### Crystals of four elements: densities of states near the Fermi level

Let us work through a set of 10 crystals of four elements. Their densities of states near the Fermi level were calculated with CP2K at the optB88-vdW level and are listed below. The structures used here were relaxed beforehand with PBEsol. The mean atomic mass listed here follows from the formula and does not depend on the calculations.

| crystal | structure | DOS within 0.2 eV of the Fermi level (states/eV per atom) | mean atomic mass (u) |
|---|---|---|---|
| HfNb2MoN4 | P2/m | 0.268 | 64.5 |
| TiTa2VC2 | P3m1 | 0.628 | 80.8 |
| AuPb2SbTe5 | P3m1 | 0.626 | 152.3 |
| AuSn2SbTe5 | P3m1 | 0.528 | 132.7 |
| AuGe2SbTe5 | P3m1 | 0.587 | 122.4 |
| Ti2Nb2CN3 | Pmmm | 0.405 | 41.9 |
| ZrW3Si2Ge2 | Pmm2 | 0.453 | 105.5 |
| ZrHfNbN3 | Imm2 | 0.315 | 67.4 |
| AlGaAsN | P3m1 | 0.102 | 46.4 |
| ZrHf2TiN4 | P2/m | 0.370 | 69.0 |

Reading down the density of states near the Fermi level column, TiTa2VC2 has the highest value at 0.628 states/eV per atom, and AlGaAsN has the lowest at 0.102 states/eV per atom. As a rule, mean atomic mass and density of states near the Fermi level move together in this table. A higher mean atomic mass tends to come with a higher density of states near the Fermi level, though not in every case. A departure from this is found for AuSn2SbTe5 and TiTa2VC2. Although the mean atomic mass of AuSn2SbTe5 is higher (132.7 u versus 80.8 u), its density of states near the Fermi level is lower (0.528 states/eV per atom versus 0.628 states/eV per atom). Among the crystals, 5 contain nitrogen. Their density of states near the Fermi level averages 0.292 states/eV per atom, and that of the other crystals averages 0.564 states/eV per atom.